## Maximum zone-centre phonon frequency without LO shift, bulk modulus and elastic constant C13, crystals of space group R3m

This table gives 15 crystals of space group R3m with their maximum zone-centre phonon frequency without LO shift, bulk modulus and elastic constant C13, calculated in UPET with PET-MAD-S 1.6.

| crystal | max. phonon at Γ, no LO shift (cm⁻¹) | bulk modulus (GPa) | C13 (GPa) |
|---|---|---|---|
| HfNb4C2N3 | 621.3 | 268.1 | 207.41 |
| Ga3In2N5 | 714.2 | 163.1 | 85.44 |
| ScInN2 | 577.6 | 135.2 | 82.46 |
| CuAgSn | 187.1 | 83.3 | 70.09 |
| Zn4CdS5 | 346.0 | 70.5 | 43.85 |
| CdHg4S5 | 281.8 | 55.2 | 41.41 |
| Ga5As2P2N | 600.9 | 82.6 | 38.66 |
| Mg2BeCd4Se7 | 534.1 | 50.3 | 33.92 |
| Ga4SbAs2P | 352.5 | 62.2 | 28.55 |
| AlGa4Sb3As2 | 361.2 | 54.8 | 27.61 |
| SiSnPb3 | 282.7 | 39.5 | 26.52 |
| MgCd4Te5 | 270.8 | 36.9 | 26.49 |
| Ga6BSb7 | 536.3 | 53.3 | 25.02 |
| AlCuSeS | 519.7 | 60.4 | 24.10 |
| ZnCdAsI | 266.2 | 28.9 | 9.16 |

The highest elastic constant C13 belongs to HfNb4C2N3 (207.41 GPa), the lowest elastic constant C13 to ZnCdAsI (9.16 GPa). A higher bulk modulus generally goes with a higher elastic constant C13 here, though not in every case. Compare AlCuSeS and Mg2BeCd4Se7. AlCuSeS has a higher bulk modulus (60.4 GPa vs 50.3 GPa), but its elastic constant C13 is lower: 24.10 GPa vs 33.92 GPa. The 4 crystals that contain nitrogen have a mean elastic constant C13 of 103.49 GPa, the rest 32.43 GPa.